### Computed density and mean nearest-neighbour distance across crystals that contain zirconium

For this exercise we computed the density and mean nearest-neighbour distance of 12 crystals that contain zirconium with PET-OMAD-S+D3(BJ), using UPET 0.3.1, and collected the results in the following table. The mean atomic mass is included for comparison. It follows from the formula rather than from any calculation.

```
crystal            density (g/cm³)  mean nearest-neighbour distance (Å)  mean atomic mass (u)
ZrHfSi2Se2 (Imma)              7.8                                 2.63                  80.6
Zr3HfPb4S12 (Pm)               6.5                                 2.56                  83.3
Ba2ZrHfO6 (Fm-3m)              7.5                                 2.24                  64.0
PbZrO3 (P4mm)                  8.2                                 2.12                  69.3
ZrHfO4 (Pc)                    8.5                                 2.05                  55.6
Sr2ZrTiO6 (Amm2)               5.3                                 2.05                  41.0
ZrHf2TiO8 (C2/m)               7.3                                 2.00                  52.0
ZrTiO4 (P-4m2)                 5.5                                 1.98                  33.8
Zr2HfTiO8 (I-42m)              7.0                                 1.97                  44.7
Zr3Si3N8 (C2)                  4.8                                 1.80                  33.6
ZrMo2O8 (P-3m1)                3.9                                 1.78                  37.4
BaZrB2O6 (R-3)                 4.5                                 1.58                  34.6
```

If you plot the mean nearest-neighbour distance against the mean atomic mass, most points follow a rising trend, so a higher mean atomic mass usually means a larger mean nearest-neighbour distance. You can see an exception in ZrMo2O8 and ZrTiO4: ZrMo2O8 has the higher mean atomic mass of the two, 37.4 u compared with 33.8 u, and still its mean nearest-neighbour distance (1.78 Å) is smaller than that of ZrTiO4 (1.98 Å). As for the mean nearest-neighbour distance, the two ends of the range are marked by ZrHfSi2Se2 with 2.63 Å and by BaZrB2O6 with 1.58 Å.